### Table of gap between filled and empty levels and distance to the site's neighbours, sulfur-doped crystals that contain selenium

For 6 sulfur-doped crystals that contain selenium, the gap between filled and empty levels and distance to the site's neighbours were calculated with GFN1-xTB using tblite. The results are collected in the following table.

```
crystal    crystal structure                            defect  gap between filled and empty levels (eV)  mean distance to neighbours (Å)
WSe2                P6_3/mmc         S-doped, cell of 24 atoms                                       1.3                             2.42
PtSe2                      –  S-doped, sheet, cell of 36 atoms                                       1.0                             2.44
WMo2Se6                   Cm         S-doped, cell of 27 atoms                                       1.2                             2.43
WMoSe4                 P-6m2         S-doped, cell of 24 atoms                                       1.1                             2.43
WMo3TeSe7                 Cm         S-doped, cell of 24 atoms                                       1.0                             2.46
ZrSe2                 Pca2_1         S-doped, cell of 24 atoms                                       0.4                             2.72
```

Of the crystals in the table, S-doped ZrSe2 has the largest distance to the site's neighbours (2.72 Å) and S-doped WSe2 the smallest (2.42 Å). The gap between filled and empty levels and the distance to the site's neighbours tend to move in opposite directions: where the gap between filled and empty levels is larger, the distance to the site's neighbours is mostly smaller.